## Calculated values: formation energy, volume per atom and density of crystals that contain boron

The table below lists formation energy, volume per atom and density for 11 crystals that contain boron, calculated with rev-vdW-DF2 in VASP. Mean atomic mass is fixed by composition and is listed for reference, not as a result.

```
crystal,structure,formation energy (eV/atom),volume per atom (Å³),density (g/cm³),mean atomic mass (u)
MgB2H8,P-3m1,-0.112,9.059,0.9,5
InB5PN5,P3m1,-0.178,9.906,3.8,22
B2SbN3,Amm2,-0.269,10.700,4.8,31
AlIn2B3N6,P3m1,-0.022,10.893,4.7,31
In3B3PN5,P3m1,0.025,11.431,5.8,40
B2PN,Pmm2,-0.285,12.442,2.2,17
Ga4B2P3N3,P3m1,-0.157,13.484,4.5,36
Al4B2As3N3,P3m1,-0.435,13.623,4.0,33
InB3As2N2,Pmm2,0.360,14.554,4.6,41
Al4B2Sb3N3,P3m1,-0.260,15.882,4.7,45
AlGaB2Sb4,Pmm2,0.639,23.806,5.3,76
```

Density ranges from 0.9 g/cm³ for MgB2H8 to 5.8 g/cm³ for In3B3PN5. Crystals with a higher mean atomic mass tend to have a higher density as well, though not without exceptions. The tendency breaks for InB3As2N2 and B2SbN3. Although the mean atomic mass of InB3As2N2 (41 u) is higher than that of B2SbN3 (31 u), the density of InB3As2N2 (4.6 g/cm³) is lower than that of B2SbN3 (4.8 g/cm³). InB3As2N2 is less dense than B2SbN3 because its atoms take up more room, 14.554 Å³ against 10.700 Å³. Its atoms are heavier, but density is mean atomic mass over volume per atom, and here the volume ratio is the bigger factor.